Calculated maximum instantaneous d-shell moment and maximum lasting d-shell moment of crystals of two elements

For 18 crystals of two elements, the maximum instantaneous d-shell moment and maximum lasting d-shell moment were calculated with PBEsol+DMFT using w2dynamics 1.1.5 on the bands of Quantum ESPRESSO 7.5. The results are tabulated below. The calculations used structures relaxed beforehand with r2SCAN. The DMFT results are for the paramagnetic state at 600 K. No calculation was needed for the mean atomic mass, which followed from the formula.

| crystal | mean atomic mass (u) | max. instantaneous moment of a d shell (μB) | max. lasting moment of a d shell (μB) |
|---|---|---|---|
| CrPt4 (I4/m) | 166 | 3.70 | 3.429 |
| Fe7Ni2 (P-31m) | 56 | 2.51 | 2.073 |
| GaFe3 (Cu3Au type) | 59 | 2.32 | 1.769 |
| CoPt3 (Cu3Au type) | 161 | 1.98 | 1.760 |
| MoO2 (P4_2/mnm) | 43 | 2.12 | 1.634 |
| V3Rh5 (Amm2) | 83 | 1.97 | 0.530 |
| NiPt4 (I4/m) | 168 | 1.05 | 0.428 |
| Nb2Cu3 (I4/mmm) | 75 | 1.78 | 0.197 |
| MoC (rock salt) | 54 | 1.73 | 0.108 |
| CrB3 (R-3m) | 21 | 1.85 | 0.092 |
| TiGe (NiAs type) | 60 | 1.56 | 0.080 |
| VW3 (Fm-3m) | 151 | 1.78 | 0.055 |
| Al2Ru (P4/mmm) | 52 | 1.37 | 0.052 |
| VN (WC type) | 32 | 1.67 | 0.037 |
| MoN2 (P-6m2) | 41 | 1.66 | 0.031 |
| CuS (zinc blende) | 48 | 0.56 | 0.030 |
| TiS2 (Pca2_1) | 37 | 1.47 | 0.000 |
| MoB3 (R-3m) | 32 | 1.71 | 0.000 |

Of all entries, CrPt4 gave the largest maximum instantaneous d-shell moment (3.70 μB) and CuS the smallest (0.56 μB). A larger maximum instantaneous d-shell moment tended to go with a larger maximum lasting d-shell moment. MoB3 (maximum instantaneous d-shell moment 1.71 μB, maximum lasting d-shell moment 0.000 μB) and NiPt4 (maximum instantaneous d-shell moment 1.05 μB, maximum lasting d-shell moment 0.428 μB) did not fit: the crystal with the larger maximum instantaneous d-shell moment had the smaller maximum lasting d-shell moment.